## Density and volume per atom of crystals of space group P4/nmm

Listed below are 6 crystals of space group P4/nmm with their density and volume per atom, all calculated in SIESTA 5.4.2 with WC.

| crystal | density (g/cm³) | volume per atom (Å³) |
|---|---|---|
| Ta2CN | 14.9 | 10.80 |
| LaFeAsO | 7.0 | 16.87 |
| BaNiS2 | 5.2 | 20.84 |
| NaFeAs | 4.9 | 17.21 |
| NaAlGe | 3.2 | 21.31 |
| KAlGe | 3.1 | 25.16 |

Ta2CN has the highest density in the table (14.9 g/cm³). The lowest belongs to KAlGe (3.1 g/cm³). Where the volume per atom is larger, the density is usually lower. Compared with NaFeAs, BaNiS2 has the larger volume per atom (20.84 Å³ against 17.21 Å³) and still the higher density (5.2 g/cm³ against 4.9 g/cm³). Despite a larger volume per atom, BaNiS2 has the higher density of the two. Its atoms are heavier on average, 65 u compared with 51 u for NaFeAs, and density is mean atomic mass over volume per atom.